Films with (0001) faces: mean nearest-neighbour distance and surface energy

Listed here are 6 films with (0001) faces, each with its mean nearest-neighbour distance and surface energy as calculated in UPET at the PET-OMAD-S level.

| crystal | crystal structure | film | mean nearest-neighbour distance (Å) | surface energy (J/m²) |
|---|---|---|---|---|
| Ag(0001) | P6_3/mmc | 7.0 Å | 2.8514 | 0.99 |
| Mg3Au(0001) | P6_3/mmc | 4.3 Å | 2.7459 | 0.87 |
| SnO2(0001) | P3_121 | 6.3 Å | 1.9786 | 0.85 |
| Lu2O3(0001) | P-3m1 | 17.2 Å | 2.2255 | 0.35 |
| RbMo3Te3(0001) | P6_3/m | 4.6 Å | 2.7662 | 0.76 |
| B(0001) | R-3m | 8.3 Å | 1.7093 | 3.45 |

We could not find any clear connection between the surface energy and the mean nearest-neighbour distance in these crystals. Looking at the surface energy, the values span from 0.35 J/m² for Lu2O3(0001) to 3.45 J/m² for B(0001).